Table of band gaps for crystals with the rock-salt structure

We calculated the band gaps of 7 crystals with the rock-salt structure. The method was LAK, and the program was VASP 6.6.1. The results are in the table. The geometries came from an earlier relaxation with PBEsol. We did not calculate the mean atomic mass. We read it off the chemical formula.

| crystal | band gap (eV) | mean atomic mass (u) |
|---|---|---|
| TaN | 0.0 | 97 |
| SnSe | 0.2 | 99 |
| MgO | 5.9 | 20 |
| WC | 0.0 | 98 |
| SrO | 3.8 | 52 |
| BaO | 2.4 | 77 |
| CaO | 4.3 | 28 |

Mean atomic mass and band gap tended to move in opposite directions. A higher mean atomic mass usually came with a smaller band gap. The tendency failed for SnSe and TaN. SnSe had a higher mean atomic mass (99 u against 97 u). But its band gap of 0.2 eV was larger than the 0.0 eV of TaN. The mean band gap was 4.1 eV for the 4 crystals that contain oxygen. It was 0.1 eV for all other crystals.